The table that follows gathers 13 films that contain tungsten together with their mean nearest-neighbour distance, density of states near the Fermi level and surface energy. The values are not measured but calculated, with PBEsol as implemented in VASP.

| crystal | crystal structure | film | mean nearest-neighbour distance (Å) | DOS within 0.2 eV of the Fermi level (states/eV per atom) | surface energy (J/m²) |
|---|---|---|---|---|---|
| TaW(010) | Cmmm | 11.4 Å | 2.734 | 0.78 | 3.001 |
| AgW3(111) | Cu3Au type | 6.9 Å | 2.728 | 1.27 | 2.783 |
| Ag2W3(010) | Fmmm | 8.9 Å | 2.677 | 0.76 | 2.309 |
| WMo(001) | Pmmm | 6.7 Å | 2.661 | 0.87 | 3.421 |
| ReW2(001) | Fmmm | 13.3 Å | 2.661 | 0.94 | 3.645 |
| WMo2(010) | Fmmm | 11.1 Å | 2.657 | 0.76 | 3.252 |
| W3Si4Ge2(001) | C2/m | 9.0 Å | 2.539 | 0.53 | 2.906 |
| HfWN2(11-20) | P-6m2 | 4.4 Å | 2.087 | 0.76 | 2.821 |
| WMoB2(100) | I-4m2 | 4.7 Å | 2.027 | 0.64 | 3.973 |
| AlWN2(11-20) | P3m1 | 7.4 Å | 1.880 | 0.18 | 1.532 |
| IrWO5(010) | Amm2 | 3.9 Å | 1.867 | 0.26 | 0.581 |
| WSiC2(11-20) | P3m1 | 4.6 Å | 1.865 | 0.43 | 2.240 |
| TiWO4(100) | Pmn2_1 | 4.3 Å | 1.839 | 0.39 | 1.606 |

By and large, density of states near the Fermi level and mean nearest-neighbour distance move in the same direction in this table. A counterexample: ReW2(001) (density of states near the Fermi level 0.94 states/eV per atom, mean nearest-neighbour distance 2.661 Å) and TaW(010) (density of states near the Fermi level 0.78 states/eV per atom, mean nearest-neighbour distance 2.734 Å). The density of states near the Fermi level of ReW2(001) is higher, yet its mean nearest-neighbour distance is smaller. I find another exception in WSiC2(11-20) and AlWN2(11-20). With a density of states near the Fermi level of 0.43 states/eV per atom, WSiC2(11-20) exceeds AlWN2(11-20) (0.18 states/eV per atom), but the mean nearest-neighbour distance of WSiC2(11-20), 1.865 Å, is smaller than the 1.880 Å found for AlWN2(11-20). No crystal in the table exceeds TaW(010) in mean nearest-neighbour distance (2.734 Å), and none falls below TiWO4(100) (1.839 Å).